The band gap, ionisation energy, surface energy and electron affinity of 12 films that contain nitrogen were calculated with PBEsol, using GPAW, and are collected in the table.

| crystal | crystal structure | film | band gap (eV) | ionisation energy (eV) | surface energy (J/m²) | electron affinity (eV) |
|---|---|---|---|---|---|---|
| NbNO(001) | P2_1/c | 7.6 Å | 1.624 | 6.887 | 1.61 | 5.3 |
| AlN(110) | zinc blende | 18.6 Å | 2.699 | 5.730 | 2.53 | 3.0 |
| ZnSiN2(11-20) | P3m1 | 4.6 Å | 1.176 | 5.621 | 1.50 | 4.4 |
| AlIn5N6(10-10) | P31m | 15.6 Å | 0.512 | 5.396 | 1.50 | 4.9 |
| CsReN2F2(001) | C2/c | 9.2 Å | 1.605 | 5.225 | 0.13 | 3.6 |
| Ti2N2O(110) | Cmc2_1 | 10.3 Å | 2.164 | 4.740 | 1.21 | 2.6 |
| ScAl2InN4(11-20) | P3m1 | 5.0 Å | 1.072 | 4.693 | 1.69 | 3.6 |
| B2PN(11-20) | P3m1 | 10.1 Å | 0.384 | 4.569 | 0.02 | 4.2 |
| Sc2InN3(10-10) | P-3m1 | 8.4 Å | 0.262 | 3.717 | 2.95 | 3.5 |
| ScAlN2(110) | P4/mmm | 6.4 Å | 1.291 | 3.638 | 1.22 | 2.3 |
| NaSnN(11-20) | P6_3mc | 8.3 Å | 0.611 | 3.467 | 0.91 | 2.9 |
| LiMgN(001) | Pnma | 7.5 Å | 0.168 | 2.787 | 2.05 | 2.6 |

With 2.699 eV, AlN(110) shows the largest band gap of the crystals listed, whereas LiMgN(001) shows the smallest band gap, 0.168 eV. For the majority of entries, a higher ionisation energy is accompanied by a larger band gap.

Comparing AlIn5N6(10-10) with ScAlN2(110) gives a counterexample. The ionisation energy of AlIn5N6(10-10) (5.396 eV) exceeds that of ScAlN2(110) (3.638 eV), while the band gap of AlIn5N6(10-10) (0.512 eV) is smaller than that of ScAlN2(110) (1.291 eV). The 3 crystals that contain indium have a mean band gap of 0.615 eV, the others one of 1.302 eV.